Longitudinal speed of sound, Debye temperature and Young's modulus for a set of crystals that contain mercury

The table below lists the longitudinal speed of sound, Debye temperature and Young's modulus of 10 crystals that contain mercury. I calculate all values with PBE in CP2K 2026.2.

```
crystal      structure  longitudinal speed of sound (km/s)  elastic Debye temperature (K)  Young's modulus (GPa)
Cd3Hg2Te5          R3m                               2.867                         140.58                   32.6
HgSe       zinc blende                               2.831                         143.63                   36.8
GaInHgTe4          I-4                               2.667                         150.18                   33.5
Hg2SeS            P3m1                               2.971                         151.45                   38.5
HgCdSe2         Pmn2_1                               3.124                         158.65                   38.1
HgCdSe2            R3m                               3.127                         158.80                   38.2
HgPt            P4/mmm                               3.261                         174.31                   93.3
TaHg3       Cu3Au type                               3.204                         192.93                  106.0
HgPd3       Cu3Au type                               3.801                         211.54                   92.7
Ti3Hg       Cu3Au type                               4.736                         314.03                  128.0
```

I see a tendency for the Debye temperature to be higher in crystals whose longitudinal speed of sound is higher. Cd3Hg2Te5 and GaInHgTe4 go against this: Cd3Hg2Te5 has the higher longitudinal speed of sound (2.867 km/s against 2.667 km/s), yet its Debye temperature is lower, 140.58 K against 150.18 K. The Debye temperature is highest for Ti3Hg, at 314.03 K, and lowest for Cd3Hg2Te5, at 140.58 K.